Tellurium-doped crystals that contain bromine: calculated change in volume per atom, gap between filled and empty levels and distance to the site's neighbours

For 8 tellurium-doped crystals that contain bromine, the table reports the change in volume per atom, gap between filled and empty levels and distance to the site's neighbours. All entries come from r2SCAN calculations that we run in VASP.

```
crystal      crystal structure                      defect  change in volume (%)  gap between filled and empty levels (eV)  mean distance to neighbours (Å)
KBr                  CsCl type  Te-doped, cell of 32 atoms                 1.987                                       0.0                           3.5530
RbKIBr                  P4/mmm  Te-doped, cell of 32 atoms                 0.279                                       0.6                           3.5401
SrBrF                   P4/nmm  Te-doped, cell of 24 atoms                 3.823                                       0.0                           3.5254
Mg4AsBr3Cl2              P-62m  Te-doped, cell of 30 atoms                 0.958                                       0.5                           2.9134
Cs2AgBiBr6               Fm-3m  Te-doped, cell of 30 atoms                 1.496                                       0.0                           2.8720
Li3BrCl2                  Immm  Te-doped, cell of 30 atoms                 3.163                                       1.1                           2.8201
Ag3SBr                      R3  Te-doped, cell of 35 atoms                 1.517                                       0.9                           2.7763
Zn2PBr                    P3m1  Te-doped, cell of 36 atoms                 2.392                                       0.0                           2.6225
```

No systematic connection between distance to the site's neighbours and gap between filled and empty levels appears in these data. Although the distance to the site's neighbours of Te-doped KBr (3.5530 Å) is close to that of Te-doped RbKIBr (3.5401 Å), their gap between filled and empty levels differs clearly, at 0.0 eV and 0.6 eV.